### Results on change in volume per atom, density of states near the Fermi level, distance to the site's neighbours and maximum atomic spin moment for point defects in crystals that contain copper

The table below lists the change in volume per atom, density of states near the Fermi level, distance to the site's neighbours and maximum atomic spin moment of 6 point defects in crystals that contain copper, as calculated with r2SCAN in VASP.

```
crystal    crystal structure                      defect  change in volume (%)  DOS within 0.4 eV of the Fermi level (states/eV per atom)  mean distance to neighbours (Å)  max. spin moment of an atom (μB)
Cu                       fcc                      3.7% V                 1.463                                                       0.36                             2.56                             2.155
Al3CoCuIr               P4mm  Si-doped, cell of 24 atoms                -0.583                                                       0.21                             2.51                             0.808
NiCu                  P4/mmm  Co-doped, cell of 32 atoms                 0.607                                                       1.10                             2.50                             2.101
Al2Cu                  P-3m1  Mn-doped, cell of 27 atoms                 0.361                                                       0.30                             2.71                             3.382
Co2Cu                   P2/m                      25% Pd                 3.242                                                       0.82                             2.55                             1.967
Mg6GaCu                 Amm2  Mn-doped, cell of 32 atoms                -1.050                                                       0.33                             2.93                             3.969
```

Among all entries, the change in volume per atom is largest for Co2Cu with 25% Pd, with 3.242 %, and smallest for Mn-doped Mg6GaCu, with -1.050 %. A higher density of states near the Fermi level is, for the most part, accompanied by a larger change in volume per atom. One departure from the trend concerns Co-doped NiCu and Cu with 3.7% V. With a density of states near the Fermi level of 1.10 states/eV per atom, Co-doped NiCu lies above Cu with 3.7% V at 0.36 states/eV per atom, but its change in volume per atom, 0.607 %, is smaller than that of Cu with 3.7% V, 1.463 %.